# Maximum shift of a host atom and maximum gap near the Fermi level of point defects in crystals that contain antimony

Here are 10 point defects in crystals that contain antimony with their maximum shift of a host atom and maximum gap near the Fermi level. The values were calculated with rev-vdW-DF2, using VASP.

\begin{tabular}{lrrrr}
\hline
crystal & crystal structure & defect & max. shift of a host atom (Å) & max. gap near the Fermi level (eV) \\
\hline
SnSb2Te4 & R-3m & O interstitial, cell of 29 atoms & 0.5 & 0.21 \\
GeBi2Sb2Te7 & P-3m1 & Sb-on-Bi antisite, cell of 36 atoms & 0.1 & 0.22 \\
Bi2Sb2Te3S3 & R3m & Bi vacancy (next to 6 S), cell of 29 atoms & 0.9 & 0.22 \\
GeBiSbTe4 & R3m & Te-on-Bi antisite, cell of 28 atoms & 0.1 & 0.22 \\
SnBiSbSe4 & R3m & Sb vacancy, cell of 27 atoms & 0.2 & 0.23 \\
SnBiSbTe4 & R3m & Te vacancy (next to 3 Sb), cell of 27 atoms & 0.1 & 0.25 \\
GeSb2Te2Se2 & R3m & Li interstitial, cell of 29 atoms & 0.3 & 0.30 \\
ScGe2SbTe5 & P3m1 & Te vacancy (next to 6 Ge), cell of 35 atoms & 0.2 & 0.34 \\
Sb2TeSe2 & R3m & Sb vacancy (next to 6 Se), cell of 34 atoms & 0.1 & 0.40 \\
GeSb2S4 & R3m & Sb vacancy (site 1 of 2), cell of 27 atoms & 0.7 & 0.62 \\
\hline
\end{tabular}

The maximum gap near the Fermi level does not follow the maximum shift of a host atom in any obvious way in this set. Averaged over the 5 crystals that contain bismuth, the maximum gap near the Fermi level is 0.23 eV. For the remaining crystals the mean is 0.37 eV. The maximum gap near the Fermi level is largest for the Sb vacancy in GeSb2S4 (0.62 eV) and smallest for the O interstitial in SnSb2Te4 (0.21 eV).